# Table of distance to the site's neighbours and change in volume per atom for point defects in crystals that contain antimony

The table below lists the distance to the site's neighbours and change in volume per atom of 12 point defects in crystals that contain antimony, which I calculated with PBE in GPAW.

| crystal | crystal structure | defect | mean distance to neighbours (Å) | change in volume (%) |
|---|---|---|---|---|
| LiZnSb | Pmmn | Cd-doped, +0.5% biaxial strain in the (100) plane, cell of 24 atoms | 3.1636 | 2.035 |
| Si3Sb4 | I-43d | 16.7% Ga | 2.7217 | 1.161 |
| AuSb2 | Pa-3 | 12.5% Sn | 2.8332 | -0.402 |
| AlGa3Sb4 | P-43m | 6.25% Ge | 2.5008 | -1.466 |
| Ga3SbAs2 | P3m1 | 8.33% Pb | 2.8137 | 3.636 |
| GaSb | zinc blende | Cd-doped, cell of 32 atoms | 2.7816 | 0.798 |
| AlGaSbAs | Pm | 12.5% Ge | 2.6264 | 0.560 |
| AlGaBiSb | R3m | Si-doped, cell of 28 atoms | 2.4750 | -2.579 |
| GaIn2Sb3 | Pm | 12.5% Pb | 2.9722 | 1.756 |
| Cu2BiSb | P-6m2 | 12.5% Cd, −2% biaxial strain in the (0001) plane | 2.7555 | -0.969 |
| GaInSb2 | P3m1 | 25% Si | 2.5759 | -7.122 |
| Ga4BiSb3 | P-4m2 | Si-doped, cell of 32 atoms | 2.7034 | 0.251 |

Looking at the changes in volume per atom and distances to the site's neighbours together, a larger change in volume per atom is mostly accompanied by a larger distance to the site's neighbours. This does not hold for Si3Sb4 with 16.7% Ga and AuSb2 with 12.5% Sn. Although the change in volume per atom of Si3Sb4 with 16.7% Ga is larger (1.161 % compared with -0.402 %), its distance to the site's neighbours of 2.7217 Å is smaller than the 2.8332 Å of AuSb2 with 12.5% Sn. The change in volume per atom ranges from -7.122 % for GaInSb2 with 25% Si to 3.636 % for Ga3SbAs2 with 8.33% Pb.